Calculated formation energy, density, volume per atom and density of states near the Fermi level for crystals of space group R3m

Here we compare 8 crystals of space group R3m. We calculate their formation energy, density, volume per atom and density of states near the Fermi level with rev-vdW-DF2, using VASP.

| crystal | formation energy (eV/atom) | density (g/cm³) | volume per atom (Å³) | DOS within 0.2 eV of the Fermi level (states/eV per atom) |
|---|---|---|---|---|
| Si3GeC6 | 0.68 | 3.7 | 10.165 | 0.17 |
| RuPbN2 | 0.53 | 8.8 | 15.828 | 0.64 |
| Si3Ge2C5 | 0.46 | 4.0 | 12.015 | 0.13 |
| VGe2Bi | 0.27 | 7.8 | 21.628 | 0.68 |
| SiPbSb2 | 0.27 | 5.7 | 35.120 | 0.30 |
| Si3GeSn2C4 | 0.24 | 5.0 | 14.832 | 0.18 |
| TaSi3SnC3 | 0.08 | 6.5 | 13.369 | 0.42 |
| Hg4SnTe4Se | −0.11 | 9.0 | 28.003 | 0.39 |

Where the density is higher, the density of states near the Fermi level tends to be higher too. The tendency fails for Hg4SnTe4Se against VGe2Bi: the density of Hg4SnTe4Se is higher (9.0 g/cm³ versus 7.8 g/cm³), and still its density of states near the Fermi level is lower (0.39 states/eV per atom versus 0.68 states/eV per atom).